### Table: formation energy, lattice parameter a and density of states near the Fermi level for crystals of space group P4/mmm that contain hydrogen

In this table you will find 6 crystals of space group P4/mmm that contain hydrogen. I computed their formation energy, lattice parameter a and density of states near the Fermi level with AM05, running VASP.

| crystal | formation energy (eV/atom) | a (Å) | DOS within 0.2 eV of the Fermi level (states/eV per atom) |
|---|---|---|---|
| K2LiFeH6 | 0.035 | 3.601 | 0.5 |
| K2FeAgH6 | 0.058 | 3.601 | 0.5 |
| CdPbH4 | 0.493 | 3.711 | 0.1 |
| CuPbH4 | 0.485 | 3.104 | 0.2 |
| K2FeAuH6 | 0.011 | 3.584 | 0.5 |
| K2FeCuH6 | 0.070 | 3.457 | 0.4 |

Here lattice parameter a and formation energy do not follow each other in any obvious way. Going down the group in the series K2FeCuH6 3.457 Å, K2FeAgH6 3.601 Å, K2FeAuH6 3.584 Å, the lattice parameter a does not move steadily in one direction.